**Point defects in crystals that contain chromium: maximum atomic spin moment, maximum gap near the Fermi level and maximum shift of a host atom**

We run VASP with PBE on 14 point defects in crystals that contain chromium and report their calculated maximum atomic spin moment, maximum gap near the Fermi level and maximum shift of a host atom in the table.

| crystal | crystal structure | defect | max. spin moment of an atom (μB) | max. gap near the Fermi level (eV) | max. shift of a host atom (Å) |
|---|---|---|---|---|---|
| MnCr2O4 | spinel | Cr-on-Mn antisite, cell of 28 atoms | 4.249 | 0.41 | 0.0 |
| Cr3FeO6 | R3 | Li interstitial, cell of 41 atoms | 3.725 | 0.36 | 0.2 |
| Cs2CrAgCl6 | P-3m1 | Cs interstitial, cell of 31 atoms | 3.597 | 0.63 | 1.0 |
| MgCr2O4 | I4_1/amd | Cr-on-Mg antisite, cell of 28 atoms | 3.342 | 0.25 | 0.1 |
| CrAuS2 | R-3m | O interstitial, cell of 29 atoms | 2.881 | 0.64 | 0.5 |
| CrInH2O4 | Pm | Cr-on-In antisite, cell of 32 atoms | 2.879 | 1.10 | 0.2 |
| CrBiO3 | R32 | Bi vacancy, cell of 29 atoms | 2.846 | 0.53 | 1.3 |
| LiCrO2 | C2/m | O vacancy, cell of 31 atoms | 2.827 | 1.28 | 0.1 |
| ZnCr2O4 | I4_1/amd | O vacancy, cell of 27 atoms | 2.791 | 0.82 | 0.4 |
| ScCrO3 | R3c | Sc-on-Cr antisite, cell of 40 atoms | 2.782 | 1.44 | 0.1 |
| LaCr2BO6 | R32 | Cr-on-La antisite, cell of 40 atoms | 2.628 | 0.80 | 0.6 |
| TaCrO4 | Cmmm | Cr vacancy, −3% biaxial strain in the (001) plane, cell of 23 atoms | 2.540 | 0.31 | 0.3 |
| CrAuO2 | R-3m | Cr vacancy, cell of 27 atoms | 2.495 | 0.29 | 0.3 |
| CrAl3O6 | R3 | Al vacancy (site 1 of 3), cell of 39 atoms | 2.244 | 1.24 | 0.2 |

The table places the Bi vacancy in CrBiO3 at the top in maximum shift of a host atom, with 1.3 Å, and the Cr-on-Mn antisite in MnCr2O4 at the bottom, with 0.0 Å. The maximum atomic spin moment does not follow the maximum shift of a host atom in any clear way here.